**Values of substitution energy, distance to the site's neighbours and maximum gap near the Fermi level for point defects in crystals that contain boron**

This table contains calculated substitution energy, distance to the site's neighbours and maximum gap near the Fermi level for 10 point defects in crystals that contain boron. Method: PBE. Code: unnamed code.

| crystal | crystal structure | defect | substitution energy (eV) | mean distance to neighbours (Å) | max. gap near the Fermi level (eV) |
|---|---|---|---|---|---|
| BN | wurtzite | C-doped, cell of 72 atoms | 4.1 | 1.583 | 4.84 |
| ScB3O6 | C2 | Pb-doped, cell of 40 atoms | 7.1 | 2.376 | 3.10 |
| InBO3 | R-3c | Si-doped, cell of 40 atoms | 2.1 | 1.601 | 2.15 |
| AlGaB4N6 | Cm | Pb-doped, cell of 72 atoms | 9.9 | 2.111 | 1.78 |
| AlB2P3 | Cmc2_1 | Ge-doped, cell of 72 atoms | 1.6 | 2.385 | 0.84 |
| BP | I-4m2 | Ge-doped, +1.5% biaxial strain in the (001) plane, cell of 32 atoms | 2.8 | 2.246 | 0.79 |
| AlBP2 | P3m1 | Sc-doped, cell of 36 atoms | 0.2 | 2.425 | 0.42 |
| BSb | zinc blende | Si-doped, cell of 32 atoms | 1.2 | 2.540 | 0.38 |
| GaB5As6 | Cm | Ge-doped, cell of 36 atoms | 0.5 | 2.101 | 0.28 |
| AlGaBAs3 | P3m1 | Si-doped, cell of 54 atoms | 1.0 | 2.378 | 0.28 |

A higher substitution energy mostly goes with a larger maximum gap near the Fermi level in these crystals. An exception is Pb-doped AlGaB4N6: its substitution energy is higher than that of C-doped BN (9.9 eV against 4.1 eV), yet its maximum gap near the Fermi level is smaller (1.78 eV against 4.84 eV). The tendency also fails for Si-doped AlGaBAs3 relative to Sc-doped AlBP2. With a higher substitution energy (1.0 eV against 0.2 eV), Si-doped AlGaBAs3 has a maximum gap near the Fermi level of 0.28 eV, which is smaller than the 0.42 eV of Sc-doped AlBP2. Each defect is neutral, and its energy counts the exchanged atoms against the pure elements.